Tabulated minimum direct gaps for crystals that contain oxygen

For 16 crystals that contain oxygen, the minimum direct gaps were calculated with HSE03 in the unnamed plane-wave code, and the results are collected in the following table. Relaxation of the crystal structures had been carried out with PBE before the present calculations were made. The column of mean atomic masses is derived from the formulae and does not depend on the calculations.

```
crystal     structure  minimum direct gap (eV)  mean atomic mass (u)
Au2O3            Fdd2                    2.421                 88.39
LuYTa2O8           C2                    5.591                 62.81
TaInO4           P2/c                    5.068                 59.96
Sr2ZrPbO6        P4mm                    2.119                 56.97
BaTi2PbO6        P4mm                    3.458                 53.63
BaTiO3            R3m                    4.282                 46.64
InGaZnO4          R3m                    2.559                 44.85
Sr2ZrTiO6        P4mm                    3.653                 41.03
Sr4Ti3O10      I4/mmm                    3.386                 38.47
BaCaTi2O6        P4mm                    3.336                 36.91
Zn4SiGeO8         I-4                    3.917                 35.02
MgZnGe4O10       Amm2                    3.369                 33.76
Li2GaInO4       P-6m2                    3.238                 32.80
MgZnO2           Cmmm                    3.427                 30.42
Mg4As2O9          P-3                    2.708                 26.07
TiSiO4          F-43m                    5.699                 23.32
```

Within this set of crystals, the minimum direct gap shows no evident dependence on the mean atomic mass. The largest minimum direct gap in the table is found for TiSiO4 (5.699 eV), and the smallest minimum direct gap for Sr2ZrPbO6 (2.119 eV).